We calculated the maximum atomic spin moment and surface energy of 14 films that contain platinum with PBEsol in GPAW 26.7.0. The results are collected in the table below.

```
crystal          crystal structure   film  max. spin moment of an atom (μB)  surface energy (J/m²)
Fe2Co2NiPt(010)               Amm2  3.6 Å                              2.87                    2.7
Fe3Ni2Pt(100)                 C2/m  3.8 Å                              2.93                    2.6
FePt2Mo(110)                P4/mmm  3.8 Å                              2.94                    2.6
FeCo2Pt3(110)               P4/mmm  3.8 Å                              3.04                    2.5
FeCoPt(100)                   Imm2  6.6 Å                              2.93                    2.5
Fe2Ni3Pt(110)               P4/mmm  7.3 Å                              2.91                    2.4
CoNiPt(11-20)                 P3m1  3.9 Å                              2.02                    2.4
Mn2PtIr(001)                  C2/m  4.3 Å                              3.37                    2.2
CoCuPt(11-20)                 P3m1  5.3 Å                              1.93                    2.2
FeCoNiPt(110)                 Pmm2  4.2 Å                              2.86                    2.1
FeCoPt2(110)                  Pmmm  4.3 Å                              3.02                    2.0
VPtSi(110)            half-Heusler  8.1 Å                              1.62                    1.9
AlCo2Pt(110)                  Pmmm  4.3 Å                              1.58                    1.8
MnPtAs(110)           half-Heusler  8.4 Å                              3.81                    1.3
```

Among these crystals, the maximum atomic spin moment ranges from 1.58 μB for AlCo2Pt(110) to 3.81 μB for MnPtAs(110). The surface energy does not follow the maximum atomic spin moment in any clear way for these crystals. Compare Fe2Co2NiPt(010) and FeCoNiPt(110). Their maximum atomic spin moments are close, 2.87 μB against 2.86 μB. Their surface energies are not: 2.7 J/m² against 2.1 J/m².